Values of minimum direct gaps for 7 crystals that contain indium are given below. They were computed with VASP using r2SCAN. Before the property calculations, each structure was relaxed with PBE+D3(BJ). The mean atomic mass is not a calculated result. It follows from the chemical formula.

```
crystal             mean atomic mass (u)  minimum direct gap (eV)
InTe (P6_3/mmc)                      121                    0.708
GaIn3Te2Se2 (P3m1)                   103                    0.544
InS (P6_3/mmc)                        73                    1.250
InCuI3Br (Cm)                        106                    0.592
InS (R3m)                             73                    1.149
InSbTeSe2 (R3m)                      104                    0.389
GaInS2 (P3m1)                         62                    1.375
```

Crystals with a higher mean atomic mass tend to have a smaller minimum direct gap. The tendency does not hold for InTe compared with GaIn3Te2Se2. Although InTe has the higher mean atomic mass (121 u, against 103 u for GaIn3Te2Se2), its minimum direct gap of 0.708 eV is larger than the 0.544 eV of GaIn3Te2Se2. For the 3 entries that contain sulfur, the mean minimum direct gap is 1.258 eV. It is 0.558 eV for all other entries.